Calculated maximum shift of a host atom and outward shift of the neighbours for point defects in crystals that contain silicon

The following table gives calculated values of maximum shift of a host atom and outward shift of the neighbours for 11 point defects in crystals that contain silicon. All calculations used GFN1-xTB and were run in tblite.

```
crystal    crystal structure                                                       defect  max. shift of a host atom (Å)  mean outward shift of neighbours (Å)
SiGe                    P3m1  Ge-on-Si antisite (next to 1 Ge and 3 Si), cell of 24 atoms                            0.0                                 0.044
Si3Ge5                    Cm                   Si vacancy (site 1 of 6), cell of 31 atoms                            0.1                                -0.103
Si6SnPb                  R3m                          Si-on-Sn antisite, cell of 32 atoms                            0.3                                -0.165
SiGe7Sn4                P3m1            Sn-on-Ge antisite (site 1 of 7), cell of 36 atoms                            0.2                                 0.169
Si5SnN8                   Pm                   Si vacancy (site 2 of 5), cell of 27 atoms                            1.3                                -0.129
SiGe2Sn                  R3m  Si-on-Ge antisite (next to 3 Si and 1 Sn), cell of 28 atoms                            0.0                                -0.040
Si3Ge2Sn                P3m1                          Ge-on-Sn antisite, cell of 24 atoms                            0.2                                -0.140
SiGe5                     R3                   Si vacancy (site 1 of 2), cell of 23 atoms                            0.1                                -0.080
SiGe2                  I-4m2                  Ge vacancy (next to 4 Si), cell of 29 atoms                            0.6                                -0.620
Si2Ge                     Cm                   Ge vacancy (site 4 of 4), cell of 35 atoms                            0.3                                -0.235
Si2GeSnC4                 Pm                          Ge-on-Sn antisite, cell of 32 atoms                            0.1                                -0.114
```

The outward shift of the neighbours is largest for the Sn-on-Ge antisite in SiGe7Sn4 and smallest for the Ge vacancy in SiGe2, at 0.169 Å and -0.620 Å respectively. As a rule, though not without exception, a crystal with a larger maximum shift of a host atom has a smaller outward shift of the neighbours. Compare the Sn-on-Ge antisite in SiGe7Sn4 and the Si vacancy in Si3Ge5: the maximum shift of a host atom is 0.2 Å for the Sn-on-Ge antisite in SiGe7Sn4 and 0.1 Å for the Si vacancy in Si3Ge5, so the Sn-on-Ge antisite in SiGe7Sn4 has the larger maximum shift of a host atom. Its outward shift of the neighbours, however, is larger: 0.169 Å against -0.103 Å. The tendency fails for the Si vacancy in Si5SnN8 and the Ge vacancy in Si2Ge too. Although the maximum shift of a host atom of the Si vacancy in Si5SnN8, 1.3 Å, is larger than that of the Ge vacancy in Si2Ge, 0.3 Å, the outward shift of the neighbours of the Si vacancy in Si5SnN8, -0.129 Å, is larger than that of the Ge vacancy in Si2Ge, -0.235 Å.